This table holds formation energy and shear modulus of 9 crystals that contain indium, all worked out by calculation in SevenNet 0.13.0 with SevenNet-0.

```
crystal      structure  formation energy (eV/atom)  shear modulus (GPa)
La3ScIn4          I4mm                      -0.490                 10.4
Ga2InSb3          Imm2                      -0.128                 13.8
TaInO2           P-6m2                      -1.782                 22.1
AlGa3InP5         Imm2                      -0.420                 29.3
GaInSn2O6           R3                      -1.487                 45.4
AlInCdO4          Imma                      -1.939                 50.9
ScInO3            R-3c                      -2.459                 55.0
YScAl2In2N6       P3m1                      -0.801                 68.0
Zn2Al3InO8        R-3m                      -2.329                 75.9
```

The lowest formation energy is that of ScInO3, -2.459 eV/atom. The highest is that of Ga2InSb3, -0.128 eV/atom. Crystals with a higher shear modulus mostly have a lower formation energy.

One exception: YScAl2In2N6 has a higher shear modulus than TaInO2, 68.0 GPa against 22.1 GPa, but a higher formation energy, -0.801 eV/atom against -1.782 eV/atom. Mean formation energy: -1.999 eV/atom for the 5 crystals that contain oxygen, -0.460 eV/atom for the rest. Not all of these crystals need be possible to make. Some of them exist only on paper, and calculations like these cannot tell which.